Data on band gap, surface energy, electron affinity and mean nearest-neighbour distance for films that contain magnesium

This table contains calculated band gap, surface energy, electron affinity and mean nearest-neighbour distance for 15 films that contain magnesium. Method: PBEsol. Program: Quantum ESPRESSO.

| crystal | crystal structure | film | band gap (eV) | surface energy (J/m²) | electron affinity (eV) | mean nearest-neighbour distance (Å) |
|---|---|---|---|---|---|---|
| MgZn3O4(100) | Imm2 | 8.6 Å | 1.28 | 1.19 | 4.126 | 1.944 |
| MgTiIn2N4(11-20) | P-6m2 | 7.0 Å | 0.81 | 1.28 | 3.891 | 2.008 |
| MgTi2O5(001) | Cmcm | 15.0 Å | 2.26 | 1.29 | 3.862 | 1.856 |
| Mg3ZnO4(010) | C2/m | 4.5 Å | 0.70 | 2.21 | 3.619 | 2.027 |
| MgGeN2(100) | Pna2_1 | 8.2 Å | 1.38 | 1.74 | 3.529 | 1.851 |
| MgZnO2(010) | Cm | 4.9 Å | 2.17 | 1.28 | 3.484 | 1.901 |
| Mg2Si(110) | antifluorite | 4.5 Å | 0.53 | 0.81 | 3.284 | 2.677 |
| Mg2CdO3(010) | Immm | 8.9 Å | 1.83 | 0.75 | 3.192 | 2.141 |
| Mg2Sn(111) | antifluorite | 7.8 Å | 0.45 | 0.51 | 3.089 | 2.859 |
| MgSiO3(001) | C2/c | 7.4 Å | 3.09 | 1.27 | 2.843 | 1.695 |
| SrMgO2(001) | Pnma | 16.3 Å | 2.86 | 1.18 | 2.670 | 2.112 |
| MgO(10-10) | wurtzite | 14.3 Å | 2.90 | 1.38 | 2.567 | 1.943 |
| MgScGaO4(11-20) | R3m | 4.9 Å | 3.08 | 1.35 | 2.555 | 1.930 |
| Mg2Ge3O8(100) | C2/m | 14.6 Å | 3.22 | 0.85 | 2.279 | 1.893 |
| Mg5ZnO6(100) | C2/m | 12.7 Å | 3.20 | 0.98 | 1.879 | 2.100 |

Of all entries, Mg2Ge3O8(100) has the largest band gap, 3.22 eV, and Mg2Sn(111) the smallest band gap, 0.45 eV. A larger band gap mostly goes with a smaller electron affinity in this set. The tendency does not hold in every case. Compare MgTi2O5(001) and Mg2Sn(111): the former has the larger band gap (2.26 eV against 0.45 eV), but its electron affinity is larger (3.862 eV against 3.089 eV). The 11 crystals that contain oxygen have a mean band gap of 2.42 eV, the remaining ones a mean of 0.79 eV.